The table below collects the density of states near the Fermi level, band gap and surface energy for 9 films with (11-20) faces. Every value comes from a PBE calculation carried out in PySCF.

| crystal | crystal structure | film | DOS within 0.2 eV of the Fermi level (states/eV per atom) | band gap (eV) | surface energy (J/m²) |
|---|---|---|---|---|---|
| SiGe2Pb(11-20) | R3m | 6.3 Å | 0.27 | 0.00 | 0.5 |
| BaSi2(11-20) | CdI2 type | 8.2 Å | 0.31 | 0.00 | 0.4 |
| SnGeSiC(11-20) | P3m1 | 5.6 Å | 0.36 | 0.00 | 1.0 |
| InAgAu3(11-20) | P3m1 | 6.9 Å | 0.40 | 0.00 | 0.6 |
| AlAg(11-20) | R-3m | 8.9 Å | 0.41 | 0.00 | 0.9 |
| AuPdSn2(11-20) | P-3m1 | 6.4 Å | 0.49 | 0.00 | 0.8 |
| NbN(11-20) | WC type | 7.4 Å | 0.57 | 0.00 | 2.9 |
| MoN(11-20) | WC type | 4.3 Å | 0.74 | 0.00 | 2.1 |
| MoP(11-20) | WC type | 6.5 Å | 0.79 | 0.00 | 2.4 |

The densities of states near the Fermi level and surface energies in the table broadly rise together, so that a crystal with a higher density of states near the Fermi level usually also has a higher surface energy. Set against SnGeSiC(11-20), AuPdSn2(11-20) breaks the pattern: with 0.49 states/eV per atom its density of states near the Fermi level is higher than the 0.36 states/eV per atom of SnGeSiC(11-20), but with 0.8 J/m² its surface energy is lower than the 1.0 J/m² of SnGeSiC(11-20). The 3 crystals that contain silicon have a mean surface energy of 0.6 J/m², compared with 1.6 J/m² for the rest. The surface energy is highest for NbN(11-20), with 2.9 J/m², and lowest for BaSi2(11-20), with 0.4 J/m².